Density and mean nearest-neighbour distance of crystals that contain indium

For 17 crystals that contain indium, the table gives density and mean nearest-neighbour distance. The values come from r2SCAN calculations run in VASP. The mean atomic mass follows directly from each formula and is not a result of the calculations. These results say nothing about whether every crystal here can be made. Some are known only on paper.

```
crystal        structure  density (g/cm³)  mean atomic mass (u)  mean nearest-neighbour distance (Å)
TaInO4            Cmc2_1             7.68                  60.0                                1.961
Al3In3Sb2N4         P3m1             5.51                  60.4                                2.228
Ti3InN             Pm-3m             6.16                  54.5                                2.267
AlGaIn2S6             P1             3.51                  51.9                                2.276
Ti4AlInN2          P-3m1             5.47                  45.2                                2.291
YScIn2N4              Pm             6.76                  52.4                                2.315
GaInAsP3            P3m1             4.29                  58.7                                2.412
AlGaInP3            I4mm             4.37                  50.7                                2.433
Ga2InSbAsP        Pmn2_1             5.23                  80.3                                2.479
AlIn3SbP3           Amm2             4.59                  73.3                                2.498
In5As4P              R3m             5.38                  90.5                                2.617
LiIn5Se8           F-43m             5.51                  86.6                                2.626
In4CuAgAs2Te4       C222             5.79                 107.6                                2.637
In3BiP2            I-4m2             5.77                 102.6                                2.640
GaInSbAs            P4mm             6.09                  95.3                                2.660
In4Sb3As           P-43m             5.57                 112.4                                2.745
AlIn3             I4/mmm             6.42                  92.9                                3.183
```

- The largest mean nearest-neighbour distance in the table belongs to AlIn3, at 3.183 Å, and the smallest to TaInO4, at 1.961 Å.
- As a rule, the entries with a higher mean atomic mass are also those with a larger mean nearest-neighbour distance.
- Al3In3Sb2N4 and AlGaInP3 go against this: Al3In3Sb2N4 has the higher mean atomic mass of the two (60.4 u against 50.7 u), yet its mean nearest-neighbour distance is smaller, 2.228 Å against 2.433 Å.
- Likewise, TaInO4 has a higher mean atomic mass than Ti4AlInN2, 60.0 u compared with 45.2 u, while its mean nearest-neighbour distance is smaller, with 1.961 Å for TaInO4 and 2.291 Å for Ti4AlInN2.